The following table collects calculated Young's modulus and Poisson's ratio for 12 crystals of space group Pmmm that contain nickel. We obtain them with SevenNet-l3i5 in SevenNet.

```
crystal,Young's modulus (GPa),Poisson's ratio
NiPd2Pt2Ge,64.6,0.43
Al4CoNi2Cu,122.1,0.37
NiPdPt2,157.3,0.38
FeNiPdPt,161.6,0.34
FeNi2Pt,166.6,0.36
TaCoNiIr,185.8,0.38
Fe2CoNi,186.8,0.36
FeNiPt2,201.7,0.32
CoNi2Pt,212.6,0.35
Fe3Ni7PdPt,216.6,0.33
FeCoNi2,219.3,0.31
CoNiIrMo,247.8,0.34
```

Crystals with a higher Poisson's ratio mostly have a lower Young's modulus. The tendency does not hold for Fe2CoNi and FeNiPdPt. Although Fe2CoNi has a higher Poisson's ratio (0.36 against 0.34), its Young's modulus is higher than that of FeNiPdPt (186.8 GPa against 161.6 GPa). Of all entries, CoNiIrMo has the highest Young's modulus, at 247.8 GPa, and NiPd2Pt2Ge the lowest Young's modulus, at 64.6 GPa. Splitting the table, we find a mean Young's modulus of 150.0 GPa for the 4 crystals that contain palladium and of 192.8 GPa for all others.